The table lists elastic constant C12, elastic constant C44, density and shear modulus for 11 crystals that contain oxygen, all calculated with MACE-MPA-0+D3(BJ) in MACE.

```
crystal     structure  C12 (GPa)  C44 (GPa)  density (g/cm³)  shear modulus (GPa)
Ba2SrTi3O9      P-3m1     107.12     105.21            5.715                  112
Hf3SiO8         P-43m     163.10      78.66            9.177                   95
YScAl2O6           R3     142.75      80.98            4.409                   88
Sr2ZrSnO6        P4/m      93.72      83.63            5.784                   86
BaCaSn2O6      P4/mmm      89.27      71.15            6.154                   84
Ba2GdSbO6       Fm-3m      61.83      61.41            6.987                   74
In2CdO4        spinel     115.11      60.46            6.793                   44
SiO2           P3_221       9.92      56.44            2.630                   42
Mg3Zn2CdO6       P3m1     101.02      29.28            4.508                   37
Si3As2O9       P6_3/m       3.81      20.01            3.245                   29
SiO2              R32      30.70      41.77            2.066                   25
```

Looking at the shear modulus alone, the range runs from 25 GPa for SiO2 (R32) to 112 GPa for Ba2SrTi3O9. On the whole, the crystals with a higher shear modulus are also those with a higher elastic constant C44, with some exceptions. Against the trend, the elastic constant C44 of Hf3SiO8 (78.66 GPa) is lower than that of Sr2ZrSnO6 (83.63 GPa), even though the shear modulus of Hf3SiO8 is higher, 95 GPa against 86 GPa. Taking the 3 crystals that contain barium as one group, their mean shear modulus is 90 GPa, against 56 GPa for the rest.